In this experiment 8 crystals of space group R3m that contain selenium were calculated with r2SCAN+rVV10 in VASP, and their effective hole mass, density and volume per atom are set out below. Only the mean atomic mass is not a computed value. It is given by the formula of each crystal.

| crystal | hole mass (mₑ) | mean atomic mass (u) | density (g/cm³) | volume per atom (Å³) |
|---|---|---|---|---|
| In2TeSe | 0.153 | 109.1 | 5.558 | 32.58 |
| Al2TeSe | 0.419 | 65.1 | 3.842 | 28.15 |
| Ga2TeSe | 0.271 | 86.5 | 5.219 | 27.52 |
| GaInSe2 | 0.234 | 85.6 | 5.271 | 26.97 |
| AsPTe2Se | 0.242 | 88.0 | 5.726 | 25.52 |
| Mg3CdSeS3 | 0.624 | 45.1 | 3.133 | 23.88 |
| Zn4CdSe5 | 0.376 | 76.9 | 5.408 | 23.61 |
| Al2SeS | 0.583 | 41.2 | 2.935 | 23.34 |

Mg3CdSeS3 shows the largest effective hole mass in the table (0.624 mₑ), In2TeSe the smallest (0.153 mₑ). The mean atomic mass and the effective hole mass broadly run against each other: crystals whose mean atomic mass is higher mostly have a smaller effective hole mass. A departure from this is found for Ga2TeSe and GaInSe2. Although the mean atomic mass of Ga2TeSe is higher (86.5 u versus 85.6 u), its effective hole mass is larger (0.271 mₑ versus 0.234 mₑ). For the 4 crystals that contain tellurium, the mean effective hole mass comes to 0.271 mₑ. The remaining crystals average 0.454 mₑ. Replacing one element by the next member down its group lowers the effective hole mass each time (Al2TeSe 0.419 mₑ, Ga2TeSe 0.271 mₑ, In2TeSe 0.153 mₑ).